Calculated Debye temperature, bulk modulus and entropy at 298 K for crystals that contain aluminium

The values in this table were calculated, not taken from elsewhere: Debye temperature, bulk modulus and entropy at 298 K for 11 crystals that contain aluminium, from PBEsol runs in VASP 6.6.1.

```
crystal   structure  elastic Debye temperature (K)  bulk modulus (GPa)  entropy at 298 K (J/(K·mol of atoms))
Al3BN4        P-43m                        1041.48                 232                                    8.9
GaAl3N4       P-4m2                         805.34                 199                                   11.8
AlBAsN          R3m                         702.12                 153                                   13.9
Al3NiRu2      P-3m1                         567.19                 205                                   23.7
Al8RuOs3       Immm                         553.28                 197                                   22.7
AlGa3P4       P-4m2                         451.36                  85                                   25.0
Al3As2N       I-4m2                         444.16                  95                                   23.3
TiTaAl2        Pmmm                         409.35                 143                                   26.8
Al4As3P       P-43m                         409.23                  76                                   26.0
AlPt5P       P4/mmm                         309.46                 250                                   36.2
AlAgS2        I-42d                         281.43                  75                                   31.2
```

Crystals with a higher Debye temperature mostly had a lower entropy at 298 K. One exception was Al3NiRu2: its Debye temperature was higher than that of Al8RuOs3 (567.19 K against 553.28 K), yet its entropy at 298 K was higher (23.7 J/(K·mol of atoms) against 22.7 J/(K·mol of atoms)).